This table covers 7 crystals of space group Immm that contain chlorine. Their electronic permittivity, band gap and mean nearest-neighbour distance were calculated in VASP at the PBEsol level. The mean atomic mass is not a calculated result but follows from the formula.

| crystal | electronic relative permittivity | band gap (eV) | mean nearest-neighbour distance (Å) | mean atomic mass (u) |
|---|---|---|---|---|
| Li3BrCl2 | 3.2 | 5.4 | 2.53 | 29 |
| K3Na2Cl5 | 2.5 | 4.9 | 2.91 | 34 |
| Na3BrCl2 | 2.7 | 4.4 | 2.81 | 37 |
| Li2AgCl3 | 3.7 | 2.5 | 2.54 | 38 |
| KAg2Cl3 | 4.1 | 1.4 | 2.70 | 60 |
| KIn2Cl3 | 4.4 | 2.0 | 3.11 | 63 |
| Cs3BrCl2 | 2.6 | 4.5 | 3.46 | 92 |

The highest electronic permittivity in the table belongs to KIn2Cl3 (4.4), the lowest to K3Na2Cl5 (2.5). On the whole, entries whose electronic permittivity is higher show a smaller band gap. Despite an electronic permittivity of 3.2, higher than the 2.6 of Cs3BrCl2, Li3BrCl2 has a band gap of 5.4 eV, which is larger than the 4.5 eV of Cs3BrCl2. Mean electronic permittivity: 2.8 for the 3 crystals that contain bromine, 3.7 for the others.